All entries in the table come from PBEsol calculations in the unnamed code and give the lattice parameter b and density of states near the Fermi level of 16 crystals of space group C2/m that contain carbon.

| crystal | b (Å) | DOS within 0.2 eV of the Fermi level (states/eV per atom) |
|---|---|---|
| V2GeC | 2.9583 | 0.86 |
| TaV2CrC4 | 2.9878 | 0.51 |
| Hf6Al2CN | 3.3068 | 0.51 |
| Hf2V2CN3 | 3.0728 | 0.49 |
| TaV2MoC4 | 3.0107 | 0.45 |
| TaV2WC4 | 3.0195 | 0.43 |
| TiTaV2C4 | 3.0081 | 0.43 |
| TaNbV2C4 | 3.0494 | 0.42 |
| Ge3C | 3.0030 | 0.32 |
| HfTa2NbC4 | 3.1669 | 0.30 |
| HfTa4C5 | 3.1585 | 0.28 |
| ZrTaC2 | 3.2125 | 0.28 |
| Hf2TiNbC4 | 3.1772 | 0.23 |
| ZrHf4C5 | 3.2672 | 0.15 |
| Si4C | 3.4947 | 0.10 |
| SiGeC | 3.3864 | 0.09 |

Across the table, a higher density of states near the Fermi level generally occurs with a smaller lattice parameter b. Compared with Ge3C, Hf6Al2CN has a higher density of states near the Fermi level (0.51 states/eV per atom versus 0.32 states/eV per atom) and yet a larger lattice parameter b (3.3068 Å versus 3.0030 Å). Going down the group, the density of states near the Fermi level falls at each step: TaV2CrC4 0.51 states/eV per atom, TaV2MoC4 0.45 states/eV per atom, TaV2WC4 0.43 states/eV per atom.